**Minimum optical phonon frequency, volume per atom and maximum zone-centre phonon frequency without LO shift, crystals of space group F-43m**

Listed below are 8 crystals of space group F-43m. Their minimum optical phonon frequency, volume per atom and maximum zone-centre phonon frequency without LO shift were calculated in UPET 0.3.1 with PET-OMat-S.

```
crystal    min. optical phonon at Γ (cm⁻¹)  volume per atom (Å³)  max. phonon at Γ, no LO shift (cm⁻¹)
AlGaRu4O8                            150.6                 11.02                                   624
CaLiTiH6                            -422.9                 11.65                                  1616
BaGaCuH6                             122.3                 11.90                                  1029
BaAlCuH6                             104.1                 11.93                                  1269
BaInCuH6                             122.1                 13.15                                   985
HfCoNiRu                             145.5                 14.16                                   166
ZrInIr4                              -91.5                 17.17                                   254
Cu2AgBi                               49.9                 18.15                                   112
```

Where maximum zone-centre phonon frequency without LO shift is higher, volume per atom is mostly smaller. For BaAlCuH6 the maximum zone-centre phonon frequency without LO shift is higher than for AlGaRu4O8 (1269 cm⁻¹, 624 cm⁻¹), but the volume per atom is larger (11.93 Å³, 11.02 Å³).

Cu2AgBi has the largest volume per atom (18.15 Å³), and AlGaRu4O8 has the smallest volume per atom (11.02 Å³). Volume per atom goes up and down along BaAlCuH6 11.93 Å³, BaGaCuH6 11.90 Å³, BaInCuH6 13.15 Å³, where one element moves down its group. Averaged over the 4 crystals that contain hydrogen, volume per atom is 12.16 Å³. The remaining crystals average 15.12 Å³.

Negative values below are imaginary phonon frequencies and indicate that this form of the structure is not stable.